### Films that contain oxygen: calculated electron affinity and minimum direct gap

The following table gives calculated electron affinity and minimum direct gap for 9 films that contain oxygen. The calculations used AM05 and were carried out in SIESTA. Structural relaxation was done separately, with PBEsol, ahead of the calculations reported here.

```
crystal         crystal structure                   film  electron affinity (eV)  minimum direct gap (eV)
YTaO4(010)                   P2/c                 10.8 Å                     3.3                    4.179
Ga2O3(0001)                  R-3c                  6.7 Å                     3.9                    3.303
ZrTiO4(001)                  C2/m                  6.5 Å                     4.6                    3.558
NbCuO3(11-20)                R-3c                  5.1 Å                     3.9                    1.790
Zr2N2O(001)                     –  8 Å, O at the surface                     3.6                    2.008
SiO2(100)                  rutile                  6.3 Å                     4.2                    4.491
HfO2(100)                P4_2/nmc                  7.1 Å                     1.9                    3.804
BaCaZr2O6(100)               Imm2                  8.8 Å                     2.1                    3.557
Lu2Si2O7(110)                C2/m                 10.6 Å                     2.2                    4.269
```

Of the crystals listed, ZrTiO4(001) has the largest electron affinity (4.6 eV) and HfO2(100) has the smallest electron affinity (1.9 eV). Knowing the minimum direct gap of a crystal in this set does not tell you much about its electron affinity. Although the minimum direct gap of ZrTiO4(001) (3.558 eV) almost matches that of BaCaZr2O6(100) (3.557 eV), the electron affinity does not: 4.6 eV against 2.1 eV.